**Lead-doped crystals: maximum gap near the Fermi level and maximum atomic spin moment**

The maximum gap near the Fermi level and maximum atomic spin moment of 15 lead-doped crystals were calculated with PBE, using Quantum ESPRESSO, and are collected in the table.

```
crystal     crystal structure                                                                defect  max. gap near the Fermi level (eV)  max. spin moment of an atom (μB)
AlIn3O6                    R3                                            Pb-doped, cell of 40 atoms                                 0.9                             0.132
TiCl3                       –                                     Pb-doped, sheet, cell of 32 atoms                                 1.7                             0.731
Ba2TaAlO6              P4/mmm                                            Pb-doped, cell of 40 atoms                                 0.5                             0.128
NaAlO2                   R-3m  Pb-doped, +1.2% biaxial strain in the (0001) plane, cell of 28 atoms                                 2.3                             0.150
AlN                 rock salt                                            Pb-doped, cell of 54 atoms                                 2.1                             0.164
AlGaO3                     R3                                            Pb-doped, cell of 40 atoms                                 1.8                             0.151
Al5GaN6                    R3                                            Pb-doped, cell of 48 atoms                                 1.9                             0.158
MnP4                      P-1                                            Pb-doped, cell of 30 atoms                                 0.2                             0.247
MnO2                   P4_2nm                                            Pb-doped, cell of 36 atoms                                 0.4                             2.317
LiSn2BiO6                  R3                                            Pb-doped, cell of 40 atoms                                 2.0                             0.121
VInB2O6                   R-3                                            Pb-doped, cell of 40 atoms                                 0.8                             1.326
CaAlF5                   C2/c                                            Pb-doped, cell of 28 atoms                                 4.5                             0.166
Al3Ga3AsP5                 P1                                            Pb-doped, cell of 36 atoms                                 1.0                             0.099
ScAl3N4                  Pmm2                                            Pb-doped, cell of 32 atoms                                 2.0                             0.175
Al3GaO6                    R3                                            Pb-doped, cell of 40 atoms                                 2.0                             0.146
```

Of all the entries, Pb-doped CaAlF5 has the largest maximum gap near the Fermi level, at 4.5 eV. The smallest is that of Pb-doped MnP4, at 0.2 eV. The maximum gap near the Fermi level does not follow the maximum atomic spin moment in any evident way in these data. A similar maximum atomic spin moment need not mean a similar maximum gap near the Fermi level: Pb-doped AlN and Pb-doped CaAlF5 have maximum atomic spin moments of 0.164 μB and 0.166 μB but maximum gaps near the Fermi level of 2.1 eV and 4.5 eV.